## The defect formation energy and gap between filled and empty levels of point defects in crystals that contain selenium

Calculations with PBE in SIESTA 5.4.2 supplied the defect formation energy and gap between filled and empty levels for the 7 point defects in crystals that contain selenium listed here.

```
crystal,crystal structure,defect,defect formation energy (eV),gap between filled and empty levels (eV)
Sn4Se7S,–,"S-on-Se antisite (site 4 of 7), sheet, cell of 36 atoms",-0.03,0.89
Hf3TiSe8,–,"Ti-on-Hf antisite, sheet, cell of 36 atoms",0.70,0.21
Bi2Se2O,–,"Se vacancy (1-fold site), sheet, cell of 19 atoms",1.53,0.18
PtSn2Se3S3,–,"S-on-Sn antisite (next to 3 S and 3 Se), sheet, cell of 27 atoms",2.26,1.09
Zn6SeS5,P3m1,"S vacancy (site 5 of 5), cell of 35 atoms",3.71,1.75
Zn2CdSeS2,P3m1,"S vacancy (next to 1 Cd and 3 Zn), cell of 23 atoms",3.71,0.79
LuYSe2F2,R-3m,"F vacancy, cell of 23 atoms",5.66,0.00
```

No consistent connection between defect formation energy and gap between filled and empty levels can be read from these values. The defect energies apply to neutral defects, with atoms exchanged with the pure elements.